### Calculated maximum gap near the Fermi level and change in volume per atom of point defects in crystals that contain magnesium

For 6 point defects in crystals that contain magnesium we ran PBEsol calculations in VASP 6.6.1. The table shows the resulting maximum gap near the Fermi level and change in volume per atom.

| crystal | crystal structure | defect | max. gap near the Fermi level (eV) | change in volume (%) |
|---|---|---|---|---|
| MgZn2CdS4 | P3m1 | Ag-doped, cell of 32 atoms | 1.43 | −0.91 |
| NaLaMg4Bi4 | P2/m | 6.25% Te | 0.49 | −0.29 |
| Mg3P2 | Pn-3m | 6.25% Se | 0.85 | 0.62 |
| MgSe | wurtzite | Cl-doped, cell of 36 atoms | 2.37 | 0.87 |
| MgO | rock salt | 12.5% Ga | 2.79 | 4.08 |
| MgCdCl4 | I-4 | Au-doped, cell of 30 atoms | 1.72 | 4.51 |

Among these crystals, Au-doped MgCdCl4 has the largest change in volume per atom (4.51 %) and Ag-doped MgZn2CdS4 the smallest (−0.91 %). On the whole, a larger change in volume per atom goes with a larger maximum gap near the Fermi level in this table. Expect some exceptions. Compare NaLaMg4Bi4 with 6.25% Te with Ag-doped MgZn2CdS4: NaLaMg4Bi4 with 6.25% Te has a larger change in volume per atom (−0.29 % versus −0.91 %), and still its maximum gap near the Fermi level of 0.49 eV is smaller than the 1.43 eV of Ag-doped MgZn2CdS4.